Crystals that contain cadmium compared by band gaps

The table lists the band gaps of 13 crystals that contain cadmium, calculated with PBE+D3(BJ) in CP2K. Geometries were relaxed with PBE before the runs reported here. No calculation is needed for the mean atomic mass, which the formula fixes.

| crystal | band gap (eV) | mean atomic mass (u) |
|---|---|---|
| ZnCd3Te4 (P-43m) | 0.714 | 114.1 |
| BaCdSbF (P4/nmm) | 0.320 | 97.6 |
| In4CdAs4Se (R3m) | 0.000 | 95.0 |
| MgCd3 (Cu3Au type) | 0.000 | 90.4 |
| CdCu5O6 (P3m1) | 0.000 | 43.8 |
| In2CdGeO6 (P-6m2) | 0.000 | 51.1 |
| MgCd2O3 (Cmc2_1) | 0.551 | 49.5 |
| MgCd2HgTe4 (Amm2) | 0.336 | 120.0 |
| CdHg4Se5 (I-4m2) | 0.000 | 131.0 |
| In4CdAs4Te (R3m) | 0.000 | 99.9 |
| K2CdAu4S4 (Ibam) | 2.024 | 100.6 |
| Cd2SnO4 (Pbam) | 0.265 | 58.2 |
| ZnCd3Se4 (P-43m) | 0.608 | 89.8 |

In this table, band gap and mean atomic mass show no clear relation. Usually, PBE+D3(BJ) gives band gaps smaller than those measured.